## Table of band gaps: crystals of three elements

Here we compare 14 crystals of three elements by their band gaps. The values are not measured but calculated, with PBE+D4 in the unnamed plane-wave code. Unlike the other columns, the mean atomic mass was not calculated but taken from the formula.

```
crystal	mean atomic mass (u)	band gap (eV)
CdAl2O4 (spinel)	32.9	2.81
BeSO4 (I-4)	17.5	7.03
K4HgGe2 (R-3m)	71.7	0.00
CsPbCl3 (cubic perovskite)	89.3	2.09
Lu2AlSb2 (Immm)	124.1	0.00
Ge2Sb2Te5 (P-3m1)	114.1	0.01
MgO2H2 (P-3m1)	11.7	4.40
LiAlO2 (R-3m)	16.5	6.43
CuInS2 (chalcopyrite)	60.6	0.04
LiGaO2 (R-3m)	27.2	3.97
ZnAl2O4 (spinel)	26.2	4.02
ZnSnO3 (R3c)	46.4	1.24
Ca2ZnN2 (I4/mmm)	34.7	0.72
LiInTe2 (chalcopyrite)	94.2	1.52
```

There is a tendency for mean atomic mass and band gap to run in opposite directions: a higher mean atomic mass generally comes with a smaller band gap. The tendency has exceptions. One is CsPbCl3, which has a higher mean atomic mass than Ca2ZnN2 (89.3 u against 34.7 u) but a band gap of 2.09 eV, larger than the 0.72 eV of Ca2ZnN2. Another counter-example is provided by LiInTe2 and CuInS2. Of the two, LiInTe2 has the higher mean atomic mass (94.2 u against 60.6 u), but its band gap (1.52 eV) is larger than that of CuInS2 (0.04 eV). Averaged over the 7 crystals that contain oxygen, the band gap is 4.27 eV. Over the remaining crystals it is 0.63 eV.